The table below lists the distance to the site's neighbours and change in volume per atom of 6 point defects in crystals that contain zinc. All values were calculated with revPBE in SIESTA.

```
crystal     crystal structure                                                               defect  mean distance to neighbours (Å)  change in volume (%)
MgZnO2                 P4/mmm  Cu-doped, −1.5% biaxial strain in the (001) plane, cell of 32 atoms                           2.1531                  0.53
Zn3CdSe2S2               P3m1                                                             8.33% Al                           2.3793                  1.52
Zn6SeS5                  P3m1                                                                5% Cl                           2.6303                  1.84
Zn7Ag3                   P3m1                                                             4.76% Sn                           2.9373                  2.67
MgZn4O5                   R3m                                                             8.33% Ga                           1.9422                  0.80
ZnS                    P6_3mc                                                             6.25% Ga                           2.5061                  1.80
```

The distance to the site's neighbours ranged from 1.9422 Å for MgZn4O5 with 8.33% Ga to 2.9373 Å for Zn7Ag3 with 4.76% Sn. Crystals with a larger distance to the site's neighbours tended to have a larger change in volume per atom as well. This did not hold for Cu-doped MgZnO2 and MgZn4O5 with 8.33% Ga. The distance to the site's neighbours of Cu-doped MgZnO2 was larger, 2.1531 Å against 1.9422 Å, yet its change in volume per atom was smaller, 0.53 % against 0.80 %.